Films that contain palladium: work function and surface energy

Here we collect the work function and surface energy of 6 films that contain palladium. Every value was calculated with PBEsol, using PySCF 2.15.1.

| crystal | crystal structure | film | work function (eV) | surface energy (J/m²) |
|---|---|---|---|---|
| PdPtTe4(010) | P2_1/c | 9.9 Å | 4.61 | 0.5 |
| PdBi(11-20) | NiAs type | 8.5 Å | 4.38 | 0.8 |
| PdSnS(010) | Pca2_1 | 6.1 Å | 3.85 | 1.1 |
| PdPtSiGe(100) | Pmn2_1 | 7.2 Å | 4.67 | 1.6 |
| PdSi(010) | Pnma | 3.4 Å | 4.64 | 1.7 |
| PdPt(101) | P4/mmm | 13.5 Å | 5.62 | 1.9 |

The surface energy ranges from 0.5 J/m² for PdPtTe4(010) up to 1.9 J/m² for PdPt(101). As a rule of thumb, the work function tends to be larger where the surface energy is higher. There are exceptions. Not every crystal fits, though. PdSnS(010) has a higher surface energy than PdPtTe4(010) (1.1 J/m² against 0.5 J/m²), yet a smaller work function (3.85 eV against 4.61 eV).